Using the unnamed code at the r2SCAN level, we have calculated the maximum atomic spin moments of 6 crystals that contain boron, and the table below sets them side by side. Before these calculations were made, the crystal structures had been relaxed with a different method, PBEsol. The mean atomic mass in the table is not a result of the calculations but follows directly from the formula.

```
crystal,mean atomic mass (u),max. spin moment of an atom (μB)
Mg4CoNiIr10B4 (P4/m),109.01,2.2
NbMnB (Fmmm),52.88,2.3
Co3B (Pnma),46.90,1.5
MnCoB (Fmmm),41.56,1.6
Mn3BN3 (P4/mmm),31.09,3.2
VMnB4 (Pmmm),24.85,2.2
```

The maximum atomic spin moment is largest for Mn3BN3, where it reaches 3.2 μB, and smallest for Co3B, where it comes to 1.5 μB. Within this set of crystals, the mean atomic mass and the maximum atomic spin moment vary without any clear connection between them. The 3 crystals that contain cobalt have a mean maximum atomic spin moment of 1.8 μB, while the remaining ones average 2.6 μB.